## Defect formation energy and gap between filled and empty levels of silicon vacancies in crystals that contain carbon

We take 11 silicon vacancies in crystals that contain carbon and compare their defect formation energy and gap between filled and empty levels, calculated with PBEsol using Quantum ESPRESSO.

```
crystal  crystal structure                                      defect  defect formation energy (eV)  gap between filled and empty levels (eV)
SiC                 P6_3mc  Si vacancy (site 2 of 3), cell of 47 atoms                          6.72                                     0.434
TiSi5C6               P3m1  Si vacancy (site 2 of 5), cell of 47 atoms                          6.94                                     0.396
TiSi2C3               P3m1  Si vacancy (site 2 of 4), cell of 47 atoms                          6.86                                     0.338
Si5PbC6                 Cm  Si vacancy (site 4 of 5), cell of 23 atoms                          5.62                                     0.083
Si2CN4                Aea2                Si vacancy, cell of 27 atoms                         12.07                                     0.071
Si3SnC4              P-43m                Si vacancy, cell of 31 atoms                          7.59                                     0.058
Si5SnC6               P3m1  Si vacancy (site 3 of 5), cell of 47 atoms                          7.14                                     0.000
Si4SnC5                R3m  Si vacancy (site 1 of 4), cell of 39 atoms                          7.42                                     0.000
Si9Ge2C               P3m1  Si vacancy (site 8 of 9), cell of 47 atoms                          1.71                                     0.000
Si14GeC              P-4m2  Si vacancy (site 3 of 4), cell of 31 atoms                          2.84                                     0.000
Si5Sn2C               Cmm2  Si vacancy (site 1 of 3), cell of 31 atoms                          0.79                                     0.000
```

In this table, defect formation energy and gap between filled and empty levels show no clear relation. The mean gap between filled and empty levels is 0.015 eV for the 4 crystals that contain tin and 0.189 eV for all the others. We treat the defects as neutral, with energies for atoms exchanged with the pure elements.